Values of density of states near the Fermi level and distance to the site's neighbours for point defects in crystals that contain platinum

We calculated density of states near the Fermi level and distance to the site's neighbours for 10 point defects in crystals that contain platinum. The method was r2SCAN and the program was VASP 6.6.1. The results are collected in the table below.

```
crystal,crystal structure,defect,DOS within 0.4 eV of the Fermi level (states/eV per atom),mean distance to neighbours (Å)
Al3Pt2,P-3m1,"Ga-doped, cell of 45 atoms",0.181,2.59
BaPtSb,P-6m2,"In-doped, cell of 24 atoms",0.561,2.66
CoPtSi2,Pmc2_1,25% Au,0.240,2.67
CuPt,R-3m,25% Ag,0.425,2.70
Al4CuPt3,R3,25% Sn,0.267,2.75
Ga3Pt2,P-3m1,11.1% Cd,0.231,2.76
In2Pt8As,P4/mmm,"Ga-doped, cell of 44 atoms",0.441,2.80
Au3Pt4,R-3m,25% Pd,0.953,2.82
TiPt8,I4/mmm,12.5% Au,0.776,2.83
LaPt5,P6/mmm,25% Ba,0.623,3.41
```

- For most crystals here, the density of states near the Fermi level and the distance to the site's neighbours change in the same direction. A higher density of states near the Fermi level usually comes with a larger distance to the site's neighbours.
- The tendency does not hold everywhere. Take In-doped BaPtSb and Ga3Pt2 with 11.1% Cd. The density of states near the Fermi level of In-doped BaPtSb is 0.561 states/eV per atom and that of Ga3Pt2 with 11.1% Cd is 0.231 states/eV per atom, so In-doped BaPtSb has the higher density of states near the Fermi level. Even so, the distance to the site's neighbours of In-doped BaPtSb is smaller than that of Ga3Pt2 with 11.1% Cd, 2.66 Å compared with 2.76 Å.
- LaPt5 with 25% Ba has the largest distance to the site's neighbours in the table, 3.41 Å. At the other end, Ga-doped Al3Pt2 has the smallest distance to the site's neighbours, 2.59 Å.